Below are 17 crystals of space group P3m1. For each, bulk modulus and Young's modulus were computed with PET-OMat-S in UPET 0.3.1.

| crystal | bulk modulus (GPa) | Young's modulus (GPa) |
|---|---|---|
| Ta3Nb5N8 | 327.3 | 530 |
| HfWCN | 299.3 | 479 |
| Zr2WMo3N6 | 293.4 | 474 |
| HfCrCN | 291.9 | 454 |
| HfMoCN | 286.6 | 443 |
| TaNbWC3 | 326.3 | 420 |
| Hf2TiCN2 | 238.9 | 395 |
| V3WSi2C2 | 208.3 | 298 |
| Al6Ni2CuPt | 127.3 | 187 |
| Cu3AgPt2 | 163.1 | 161 |
| Al4Ni3Cu2Pt | 138.4 | 122 |
| CoCuAg | 129.2 | 119 |
| Ga5BAs6 | 65.5 | 101 |
| CdGePN | 75.1 | 94 |
| Al4Ga2SbAs5 | 60.5 | 89 |
| Si4Ge5Sn2C | 63.8 | 77 |
| Zn4Cd4Te7Se | 38.7 | 44 |

The highest bulk modulus belongs to Ta3Nb5N8 (327.3 GPa), and the lowest bulk modulus to Zn4Cd4Te7Se (38.7 GPa). Sort the rows by Young's modulus, and the bulk modulus mostly rises along with it. Compare Zr2WMo3N6 with TaNbWC3. The Young's modulus is 474 GPa for Zr2WMo3N6 and 420 GPa for TaNbWC3. The bulk modulus is 293.4 GPa and 326.3 GPa. So Zr2WMo3N6 has the higher Young's modulus and yet the lower bulk modulus. Compare also Al6Ni2CuPt and Al4Ni3Cu2Pt. Al6Ni2CuPt has the higher Young's modulus: 187 GPa, while Al4Ni3Cu2Pt has 122 GPa. Its bulk modulus is nevertheless lower: 127.3 GPa, while Al4Ni3Cu2Pt has 138.4 GPa. Of the crystals, 4 contain tungsten. Their mean bulk modulus is 281.8 GPa, against 154.3 GPa for the others.